Here I collect 12 crystals that contain boron together with their mean nearest-neighbour distance and transverse speed of sound. All values come from my own PET-OMat-S calculations in UPET 0.3.1.

| crystal | structure | mean nearest-neighbour distance (Å) | transverse speed of sound (km/s) |
|---|---|---|---|
| B2PN | P-4m2 | 1.7414 | 7.9 |
| MgScB4 | Immm | 2.0208 | 7.2 |
| B7As2P3N2 | Imm2 | 1.8704 | 5.6 |
| MnCoB2 | I-4m2 | 1.9614 | 4.5 |
| FeCoB2 | Pmma | 1.9646 | 4.4 |
| LaGdB12 | Fm-3m | 1.8463 | 4.3 |
| CoNiB2 | Amm2 | 1.9453 | 4.1 |
| FeCoB | Cm | 2.1169 | 4.0 |
| ScFe3B2 | P6/mmm | 2.2043 | 3.5 |
| WMoB | P3m1 | 2.1690 | 3.2 |
| GaB3Sb4 | Amm2 | 2.3468 | 2.9 |
| In2B3Sb3As2 | Cm | 2.3112 | 1.9 |

Of the crystals in the table, B2PN has the highest transverse speed of sound (7.9 km/s) and In2B3Sb3As2 the lowest (1.9 km/s). As a rough rule, the higher the transverse speed of sound, the smaller the mean nearest-neighbour distance, with some exceptions. Not every pair fits. For MgScB4 and LaGdB12 the transverse speed of sound is 7.2 km/s and 4.3 km/s, the mean nearest-neighbour distance 2.0208 Å and 1.8463 Å, so MgScB4 has the larger mean nearest-neighbour distance in spite of its higher transverse speed of sound.